The following table summarises calculated Poisson's ratio, estimated Vickers hardness, Debye temperature and band gap for 8 crystals that contain antimony, obtained with r2SCAN in the unnamed code.

| crystal | structure | Poisson's ratio | estimated Vickers hardness (GPa) | elastic Debye temperature (K) | band gap (eV) |
|---|---|---|---|---|---|
| Al6SbAsP4 | C222 | 0.26 | 6.99 | 462.1 | 1.5 |
| Ga6SbAsP4 | C222 | 0.23 | 7.65 | 388.5 | 1.2 |
| In6SbAsP4 | C222 | 0.29 | 4.63 | 270.4 | 0.5 |
| AlInSbAs | P3m1 | 0.27 | 4.51 | 267.7 | 0.3 |
| In2SbAs | Pmm2 | 0.28 | 3.76 | 221.6 | 0.0 |
| In2SbAs | Pmn2_1 | 0.28 | 3.75 | 221.1 | 0.0 |
| In2SbAs | P-4m2 | 0.29 | 3.72 | 220.4 | 0.0 |
| Ga2In5Sb7 | R3m | 0.28 | 3.54 | 211.5 | 0.0 |

The band gap decreases monotonically along Al6SbAsP4 1.5 eV, Ga6SbAsP4 1.2 eV, In6SbAsP4 0.5 eV, in which one element is replaced by the next heavier member of its group. Sorting the crystals by Debye temperature reveals a general tendency for the band gap to be larger where the Debye temperature is higher. Averaged over the 3 crystals that contain phosphorus, the band gap is 1.1 eV, compared with 0.1 eV for the others.